The table covers 11 crystals that contain aluminium. Its columns give the volume per atom and density, computed with PET-OMat-S in UPET. Unlike the other values, the mean atomic mass is simply worked out from the formula.

\begin{tabular}{lrrrr}
\hline
crystal & structure & volume per atom (Å³) & mean atomic mass (u) & density (g/cm³) \\
\hline
Al5GaP6 & C2/m & 16.34 & 32.54 & 3.3 \\
AlGa2N3 & C2/m & 9.33 & 34.74 & 6.2 \\
Ti3AlC & Pm-3m & 14.59 & 36.52 & 4.2 \\
YAl8Ni4 & I4/mmm & 14.41 & 41.50 & 4.8 \\
AlCoCu & Pmmm & 14.22 & 49.82 & 5.8 \\
GdYAl4 & F-43m & 20.51 & 59.01 & 4.8 \\
Ga3AlAs4 & P3m1 & 23.75 & 66.98 & 4.7 \\
AlGaAu2S4 & I-4 & 21.54 & 77.36 & 6.0 \\
ScAlAu & P6\_3mc & 18.55 & 89.64 & 8.0 \\
Hf2AlNi2 & P4/mbm & 15.96 & 100.27 & 10.4 \\
Al2GaAu3Te6 & Cm & 31.82 & 123.35 & 6.4 \\
\hline
\end{tabular}

- The highest density belongs to Hf2AlNi2, with 10.4 g/cm³. The lowest density belongs to Al5GaP6, with 3.3 g/cm³.
- Crystals with a higher mean atomic mass tend to have a higher density as well. The rule is not strict.
- Compare Ga3AlAs4 and AlGa2N3. Ga3AlAs4 has the higher mean atomic mass, 66.98 u against 34.74 u. But its density, 4.7 g/cm³, is lower than the 6.2 g/cm³ of AlGa2N3.
- Ga3AlAs4 is the less dense crystal, though its atoms are heavier. That comes down to volume. Each atom occupies 23.75 Å³ in Ga3AlAs4 and 9.33 Å³ in AlGa2N3. Mass divided by volume per atom gives the density.